Table of lattice parameter a and density for crystals of space group Pm-3m that contain bromine

The following lattice parameter a and density of 10 crystals of space group Pm-3m that contain bromine were calculated with UPET at the PET-OMAD-S level. The mean atomic mass is not a calculated result but follows from the formula.

| crystal | a (Å) | density (g/cm³) | mean atomic mass (u) |
|---|---|---|---|
| Li4I3Br | 5.7962 | 4.165 | 61 |
| Na3BrO | 4.5534 | 2.900 | 33 |
| Na4BrCl3 | 5.6998 | 2.495 | 35 |
| K3NaBr4 | 6.4302 | 2.872 | 57 |
| K4HBr3 | 6.4428 | 2.466 | 50 |
| K4Br3F | 6.3601 | 2.679 | 52 |
| K4BrCl3 | 6.3292 | 2.244 | 43 |
| Li4BrCl3 | 5.1652 | 2.579 | 27 |
| Na4BrF3 | 5.1618 | 2.763 | 29 |
| Rb4BrCl3 | 6.6281 | 3.012 | 66 |

The lattice parameters a span 4.5534 Å (Na3BrO) to 6.6281 Å (Rb4BrCl3). In general, the lattice parameter a is larger where the mean atomic mass is higher. The tendency does not hold for Li4I3Br and K4HBr3. With a higher mean atomic mass (61 u against 50 u), Li4I3Br still has a smaller lattice parameter a (5.7962 Å against 6.4428 Å). Going down the group in Li4BrCl3 5.1652 Å, Na4BrCl3 5.6998 Å, K4BrCl3 6.3292 Å, Rb4BrCl3 6.6281 Å, the lattice parameter a grows at every step.